## Crystals of space group P4/mmm that contain oxygen: computed band gaps

For 14 crystals of space group P4/mmm that contain oxygen, the band gaps were computed with PBEsol in GPAW 26.7.0. The table shows them. These values rest on structures relaxed with PBE. For completeness: the mean atomic mass is derived from the formula alone.

| crystal | band gap (eV) | mean atomic mass (u) |
|---|---|---|
| ScTi2AlO6 | 0.000 | 26 |
| SrZrAl2O6 | 1.686 | 33 |
| SrZrTi2O6 | 0.000 | 37 |
| BaSrTi2O6 | 1.740 | 42 |
| W2SeO9 | 0.000 | 49 |
| Sr3Hf2NbO9 | 0.000 | 57 |
| Ba2TaAlO6 | 0.875 | 58 |
| Ba2ZrSnO6 | 2.865 | 58 |
| TiSiPb2O6 | 1.437 | 59 |
| ZrTi2Pb3O9 | 1.623 | 64 |
| Ba2ZrHfO6 | 3.162 | 64 |
| Ba2CaHf3O9 | 3.488 | 66 |
| BaSrHf2O6 | 3.532 | 68 |
| CsLaHf2O6 | 3.148 | 72 |

Ba2ZrSnO6 and TiSiPb2O6 show that a similar mean atomic mass need not mean a similar band gap: 58 u and 59 u, but 2.865 eV and 1.437 eV. As a tendency, a higher mean atomic mass goes with a larger band gap. An exception is Sr3Hf2NbO9: its mean atomic mass is higher than that of SrZrAl2O6 (57 u against 33 u), yet its band gap is smaller (0.000 eV against 1.686 eV). Split the table by whether the crystals contain barium: the 6 that do average 2.610 eV in band gap, the others 0.987 eV.